For 7 films that contain oxygen, we calculated the electron affinity and band gap with BEEF-vdW, using VASP 6.6.1. The results are collected in the table below. We used structures that had previously been relaxed with HSE06.

```
crystal	crystal structure	film	electron affinity (eV)	band gap (eV)
LaZnPO(100)	P4/nmm	10.0 Å	3.0	1.094
LaBiTeO2(100)	I4mm	8.1 Å	2.7	1.390
AlCuO2(10-10)	P6_3/mmc	4.9 Å	3.6	1.459
SnO2(110)	Pbcn	7.3 Å	6.0	1.579
Ba3MoO6(010)	C2/m	6.0 Å	2.6	2.024
La2MgHfO6(11-20)	R-3	11.4 Å	2.5	3.613
RbReO4(001)	I4_1/a	9.7 Å	3.4	4.470
```

Looking at the electron affinity, the largest value belongs to SnO2(110) (6.0 eV) and the smallest to La2MgHfO6(11-20) (2.5 eV). The band gap and the electron affinity vary largely independently of each other across the table. The mean electron affinity is 2.7 eV among the 3 entries that contain lanthanum and 3.9 eV among those that do not.